## Calculated maximum atomic spin moment and gap between filled and empty levels for point defects in crystals that contain sodium

The table below lists the maximum atomic spin moment and gap between filled and empty levels of 13 point defects in crystals that contain sodium, all calculated with HSE06@PBE in GPAW 26.7.0. Before these calculations, the structures had already been relaxed with r2SCAN.

```json
[
  {"crystal": "Na2PdC2", "crystal structure": "P-3m1", "defect": "C vacancy, cell of 29 atoms", "max. spin moment of an atom (μB)": 0.30, "gap between filled and empty levels (eV)": 1.092},
  {"crystal": "NaNO3", "crystal structure": "R-3c", "defect": "16.7% F", "max. spin moment of an atom (μB)": 0.19, "gap between filled and empty levels (eV)": 2.768},
  {"crystal": "Na6AsPS8", "crystal structure": "P-4", "defect": "As-on-S antisite (next to 1 P), cell of 32 atoms", "max. spin moment of an atom (μB)": 0.26, "gap between filled and empty levels (eV)": 0.846},
  {"crystal": "Na4SeSO8", "crystal structure": "F222", "defect": "F-doped, cell of 28 atoms", "max. spin moment of an atom (μB)": 0.16, "gap between filled and empty levels (eV)": 2.066},
  {"crystal": "NaReO4", "crystal structure": "I4_1/a", "defect": "6.25% N", "max. spin moment of an atom (μB)": 0.25, "gap between filled and empty levels (eV)": 1.684},
  {"crystal": "Na4AgCl5", "crystal structure": "Immm", "defect": "Se-doped, cell of 30 atoms", "max. spin moment of an atom (μB)": 0.16, "gap between filled and empty levels (eV)": 0.831},
  {"crystal": "NaAuF4", "crystal structure": "I4/mcm", "defect": "F vacancy, cell of 23 atoms", "max. spin moment of an atom (μB)": 0.51, "gap between filled and empty levels (eV)": 2.449},
  {"crystal": "Cs2NaYF6", "crystal structure": "Fm-3m", "defect": "8.33% S", "max. spin moment of an atom (μB)": 0.45, "gap between filled and empty levels (eV)": 1.799},
  {"crystal": "NaAlI4", "crystal structure": "Pnma", "defect": "I vacancy (site 1 of 3), cell of 23 atoms", "max. spin moment of an atom (μB)": 0.20, "gap between filled and empty levels (eV)": 1.629},
  {"crystal": "NaNO2", "crystal structure": "Imm2", "defect": "12.5% C", "max. spin moment of an atom (μB)": 0.18, "gap between filled and empty levels (eV)": 2.752},
  {"crystal": "Na2PHO4", "crystal structure": "P2_1", "defect": "N-doped, cell of 32 atoms", "max. spin moment of an atom (μB)": 0.27, "gap between filled and empty levels (eV)": 2.601},
  {"crystal": "NaIO4", "crystal structure": "I4_1/a", "defect": "F-doped, cell of 24 atoms", "max. spin moment of an atom (μB)": 0.15, "gap between filled and empty levels (eV)": 1.535},
  {"crystal": "NaCl", "crystal structure": "rock salt", "defect": "Cl interstitial, cell of 33 atoms", "max. spin moment of an atom (μB)": 0.22, "gap between filled and empty levels (eV)": 2.108}
]
```

The largest gap between filled and empty levels belongs to NaNO3 with 16.7% F (2.768 eV), the smallest gap between filled and empty levels to Se-doped Na4AgCl5 (0.831 eV). Taken side by side, the maximum atomic spin moment and the gap between filled and empty levels of these crystals scatter without a clear pattern. Of the crystals in the table, 6 contain oxygen. Their mean gap between filled and empty levels is 2.234 eV, while the others have a mean of 1.536 eV.